Mean nearest-neighbour distance and minimum direct gap computed for films that contain selenium

The table lists the mean nearest-neighbour distance and minimum direct gap of 8 films that contain selenium, calculated with PBEsol in GPAW.

```
crystal            crystal structure    film  mean nearest-neighbour distance (Å)  minimum direct gap (eV)
Ca2Ge2Te3Se3(010)                 Cm   7.2 Å                               2.6539                      0.5
Na2Se3(110)                   Cmc2_1  17.3 Å                               2.6519                      0.7
GaInSe2(100)                  Pmn2_1   7.9 Å                               2.5416                      1.0
Ge4TeSeS2(010)                    Cm   7.9 Å                               2.5098                      0.8
ZnSe(110)                zinc blende  13.9 Å                               2.4099                      1.7
BaSeS3(100)                   P2_1/m   5.4 Å                               2.3915                      1.5
GaAgSeS(010)                      Cc   4.1 Å                               2.3519                      2.5
BeSe(110)                zinc blende   3.6 Å                               2.1342                      3.9
```

- The mean nearest-neighbour distance ranges from 2.1342 Å for BeSe(110) to 2.6539 Å for Ca2Ge2Te3Se3(010).
- There is a tendency for the mean nearest-neighbour distance to be smaller when the minimum direct gap is larger.
- GaInSe2(100) and Ge4TeSeS2(010) run counter to this tendency. The minimum direct gap of GaInSe2(100) (1.0 eV) exceeds that of Ge4TeSeS2(010) (0.8 eV), whereas the mean nearest-neighbour distance of GaInSe2(100) (2.5416 Å) is larger than that of Ge4TeSeS2(010) (2.5098 Å).